# Data memo: density, Debye temperature and bulk modulus of crystals of four elements

Calculations with r2SCAN in the unnamed plane-wave code gave the density, Debye temperature and bulk modulus shown below for 10 crystals of four elements.

| crystal | density (g/cm³) | elastic Debye temperature (K) | bulk modulus (GPa) |
|---|---|---|---|
| Zr4NiPd3Sn4 (P-43m) | 8.085 | 344 | 129.39 |
| KLaSn2O6 (P4/mmm) | 6.346 | 541 | 167.75 |
| YScInN3 (P3m1) | 6.256 | 591 | 186.24 |
| Y3Sc2InSb6 (P3m1) | 5.897 | 249 | 63.23 |
| TiV2MoN4 (P3m1) | 6.819 | 902 | 334.34 |
| TiTaRuW (F-43m) | 13.718 | 320 | 243.40 |
| Ga3InSbP3 (R3m) | 4.739 | 346 | 71.20 |
| Al6Co2RhRu3 (Cmmm) | 7.494 | 579 | 208.68 |
| HfNbV2N4 (P-6m2) | 9.059 | 698 | 310.18 |
| Ga4Sb2AsP (Pm) | 5.229 | 318 | 64.23 |

- TiV2MoN4 has the highest bulk modulus in the table, 334.34 GPa, and Y3Sc2InSb6 the lowest, 63.23 GPa.
- As a rule, the Debye temperature is higher for the crystals whose bulk modulus is higher.
- Compare TiTaRuW and KLaSn2O6. The bulk modulus is 243.40 GPa for TiTaRuW and 167.75 GPa for KLaSn2O6, and the Debye temperature is 320 K for TiTaRuW and 541 K for KLaSn2O6. The crystal with the higher bulk modulus thus has the lower Debye temperature, against the tendency.